# Calculated mean nearest-neighbour distance and density of crystals of space group Cm

The table lists the mean nearest-neighbour distance and density of 14 crystals of space group Cm, calculated with optPBE-vdW in VASP.

```
crystal      mean nearest-neighbour distance (Å)  density (g/cm³)
Al2Co4Si3Ge                                2.323              5.8
In3SbAsP                                   2.662              5.1
Zr5Se3S                                    2.737              6.1
Mg4BeCdTe6                                 2.677              4.2
B3SbAsP                                    2.046              4.9
Mg3Be2CdTe6                                2.619              4.4
GaIn3Te2S4                                 2.486              4.2
Nb5Se3S                                    2.614              7.2
Si2Te3S                                    2.368              3.8
W4Te5S3                                    2.564              8.4
Ba3SrCu4O8                                 2.082              5.6
ZrSn3O8                                    2.018              5.4
Si2TeS3                                    2.224              2.7
Cu4SiGeTe6                                 2.590              5.6
```

At 8.4 g/cm³, the density of W4Te5S3 is the highest in the table. At 2.7 g/cm³, that of Si2TeS3 is the lowest. The mean nearest-neighbour distance does not follow the density in any clear way here.